### Crystals of four elements: maximum atomic spin moment, band gap and elastic constant C44

For 7 crystals of four elements, the maximum atomic spin moment, band gap and elastic constant C44 were calculated with PBEsol using VASP 6.6.1, and the results are collected in the table below. With PBEsol, calculated band gaps generally come out smaller than those measured.

| crystal | max. spin moment of an atom (μB) | band gap (eV) | C44 (GPa) |
|---|---|---|---|
| Ba2VSbO6 (P4/mmm) | 1.3 | 0.00 | 99.9 |
| Mn6ZnGeC2 (P4/mmm) | 2.1 | 0.00 | 68.9 |
| Cs2VPbBr6 (Fm-3m) | 2.6 | 0.58 | 7.8 |
| MnNiAs2O6 (R3m) | 2.9 | 0.61 | 41.2 |
| MnFePdSi (F-43m) | 3.2 | 0.00 | 100.0 |
| KMnCuS2 (I-4m2) | 4.0 | 0.16 | 12.5 |
| Ba2MnTeO6 (Fm-3m) | 4.3 | 0.00 | 82.0 |

At the top of the range for elastic constant C44 is MnFePdSi, with 100.0 GPa. At the bottom is Cs2VPbBr6, with 7.8 GPa. There is a general tendency for the elastic constant C44 to fall as the band gap rises: a larger band gap mostly goes with a lower elastic constant C44. MnNiAs2O6 and Cs2VPbBr6 go against this tendency. The band gap is larger for MnNiAs2O6 (0.61 eV) than for Cs2VPbBr6 (0.58 eV), whereas the elastic constant C44 of MnNiAs2O6, 41.2 GPa, is higher than that of Cs2VPbBr6, 7.8 GPa.